# Crystals of three elements and their calculated effective hole mass and band gap

The effective hole mass and band gap of 7 crystals of three elements were calculated with revPBE, using SIESTA, and are collected in the table. Structural relaxation preceded the calculations and was carried out with PBE. The mean atomic mass is not a result of the calculations but follows directly from the chemical formula. Measured band gaps are usually larger than those obtained with revPBE.

| crystal | mean atomic mass (u) | hole mass (mₑ) | band gap (eV) |
|---|---|---|---|
| Ba2Ta2O7 (Fd-3m) | 68 | 1.02 | 0.9 |
| YCrO3 (R3c) | 38 | 6.04 | 1.7 |
| ZrTi3O8 (Cm) | 30 | 3.42 | 2.8 |
| CsRbI2 (R-3m) | 118 | 1.35 | 4.1 |
| ZrHf3O8 (P1) | 63 | 2.34 | 3.9 |
| Ca2Ta2O7 (Fd-3m) | 50 | 1.68 | 2.2 |
| LaLuO3 (P3m1) | 72 | 1.14 | 4.2 |

Among the entries, the largest effective hole mass belongs to YCrO3, at 6.04 mₑ, and the smallest to Ba2Ta2O7, at 1.02 mₑ. A higher mean atomic mass generally goes with a smaller effective hole mass in this set. CsRbI2 and Ba2Ta2O7 run counter to this trend. The mean atomic mass is 118 u for CsRbI2 and 68 u for Ba2Ta2O7, whereas the effective hole mass is 1.35 mₑ and 1.02 mₑ, so that the effective hole mass of CsRbI2 is larger despite its higher mean atomic mass.